This table holds calculated Young's modulus, volume per atom and maximum zone-centre phonon frequency without LO shift for 13 crystals of space group Cmmm that contain germanium. I ran the calculations in UPET at the PET-OMAD-S level. The column with the mean atomic mass is taken from the formula, not from the calculations.

| crystal | Young's modulus (GPa) | volume per atom (Å³) | mean atomic mass (u) | max. phonon at Γ, no LO shift (cm⁻¹) |
|---|---|---|---|---|
| BaHfInGe2 | 55.0 | 24.26 | 115.2 | 239.3 |
| Ge3SnSe4 | 73.3 | 22.64 | 81.6 | 162.2 |
| Ge3SnS4 | 83.1 | 20.15 | 58.1 | 240.9 |
| Hf4Si3Ge | 92.0 | 17.47 | 108.9 | 339.1 |
| SrHfCu8Ge2 | 129.4 | 14.50 | 76.6 | 311.5 |
| Ta4Si3Ge | 169.8 | 15.67 | 110.1 | 390.9 |
| TaWGe4 | 289.2 | 15.39 | 109.2 | 234.0 |
| TaWSi2Ge2 | 317.1 | 14.62 | 94.4 | 350.6 |
| WMoSi2Ge2 | 354.1 | 14.10 | 80.2 | 375.1 |
| Si2GeSnO8 | 359.1 | 9.27 | 31.3 | 855.8 |
| WSiGe | 366.9 | 14.14 | 94.9 | 383.9 |
| W2Si3Ge | 384.1 | 13.76 | 87.4 | 405.9 |
| Si3GeO8 | 452.4 | 8.24 | 23.7 | 887.6 |

I find that a higher Young's modulus usually goes with a smaller volume per atom here. I note TaWGe4 and SrHfCu8Ge2 as one departure from the rule. The Young's modulus of TaWGe4 (289.2 GPa) is higher than that of SrHfCu8Ge2 (129.4 GPa), and still its volume per atom, 15.39 Å³, is larger than 14.50 Å³. For the crystals that contain hafnium, 3 in all, the Young's modulus averages 92.1 GPa, while the others average 284.9 GPa. The Young's modulus ranges from 55.0 GPa for BaHfInGe2 to 452.4 GPa for Si3GeO8.